Crystals of two elements: Fermi velocity and volume per atom

The table lists Fermi velocity and volume per atom for 9 crystals of two elements, calculated at the PW91 level with ABINIT. Mean atomic masses derive from the chemical formulas, not from the calculations. As PW91 usually overestimates volumes slightly, the densities are likely slightly too low.

| crystal | structure | mean atomic mass (u) | mean Fermi velocity (×10⁵ m/s) | volume per atom (Å³) |
|---|---|---|---|---|
| ZrOs | CsCl type | 140.7 | 8.99 | 17.66 |
| Ag3Pt | Cu3Au type | 129.7 | 8.60 | 17.12 |
| TiOs | CsCl type | 119.0 | 7.52 | 14.81 |
| TiW | CsCl type | 115.9 | 4.41 | 16.05 |
| WP | WC type | 107.4 | 6.50 | 14.73 |
| WN | zinc blende | 98.9 | 4.68 | 12.69 |
| BaSi | Cmcm | 82.7 | 3.27 | 31.55 |
| SrSi | Cmcm | 57.9 | 3.86 | 27.68 |
| TiN | rock salt | 30.9 | 7.01 | 9.58 |

ZrOs has the highest Fermi velocity (8.99 ×10⁵ m/s), BaSi the lowest (3.27 ×10⁵ m/s). Crystals with a higher Fermi velocity mostly have a higher mean atomic mass as well. The trend does not hold for TiN and TiW: with a higher Fermi velocity (7.01 ×10⁵ m/s against 4.41 ×10⁵ m/s), TiN has a lower mean atomic mass (30.9 u against 115.9 u).